**Table of mean nearest-neighbour distance, surface energy and density of states near the Fermi level for films that contain tellurium**

The table below lists the mean nearest-neighbour distance, surface energy and density of states near the Fermi level of 14 films that contain tellurium, all of which I calculated with PBEsol in GPAW.

```
crystal            crystal structure    film  mean nearest-neighbour distance (Å)  surface energy (J/m²)  DOS within 0.2 eV of the Fermi level (states/eV per atom)
CsTaTe3(10-10)              P6_3/mmc   6.9 Å                                2.979                   0.11                                                       0.37
GaSnTe2(110)                  P4/mmm  15.2 Å                                2.963                   0.23                                                       0.49
AuBiTe4(100)                    P2/m  11.7 Å                                2.788                   0.24                                                       0.48
ReTe2(001)                      Pa-3   6.5 Å                                2.678                   0.28                                                       0.53
GaIn2Te2Se(11-20)               P3m1   8.4 Å                                2.737                   0.29                                                       0.24
CoCuTe4(001)                  P2_1/c  12.7 Å                                2.522                   0.53                                                       0.59
PdTe(10-10)                NiAs type  14.4 Å                                2.736                   0.57                                                       0.48
RhTe2(001)                      Pa-3  12.9 Å                                2.606                   0.58                                                       0.49
NiTe(10-10)                NiAs type   3.4 Å                                2.550                   0.62                                                       0.67
CoTe(10-10)                NiAs type   6.7 Å                                2.517                   0.68                                                       0.92
CuTe(110)                  rock salt   7.6 Å                                2.609                   0.69                                                       0.63
MnTe(110)                  rock salt   5.9 Å                                2.725                   0.70                                                       0.79
PtTe2(11-20)               CdI2 type   6.1 Å                                2.611                   0.81                                                       0.45
FeTe2(010)                      Pnnm   6.2 Å                                2.511                   1.04                                                       1.26
```

At the top of the range for density of states near the Fermi level is FeTe2(010) with 1.26 states/eV per atom, and at the bottom is GaIn2Te2Se(11-20) with 0.24 states/eV per atom. When I compared the mean nearest-neighbour distance with the density of states near the Fermi level, a larger mean nearest-neighbour distance was most of the time linked to a lower density of states near the Fermi level. I noticed at least one case that does not fit. With 2.725 Å, the mean nearest-neighbour distance of MnTe(110) is larger than the 2.606 Å of RhTe2(001), but the density of states near the Fermi level of MnTe(110) is higher, at 0.79 states/eV per atom against 0.49 states/eV per atom. I found that GaIn2Te2Se(11-20) and MnTe(110) are very close in mean nearest-neighbour distance, with 2.737 Å and 2.725 Å, while the density of states near the Fermi level is 0.24 states/eV per atom for the first and 0.79 states/eV per atom for the second.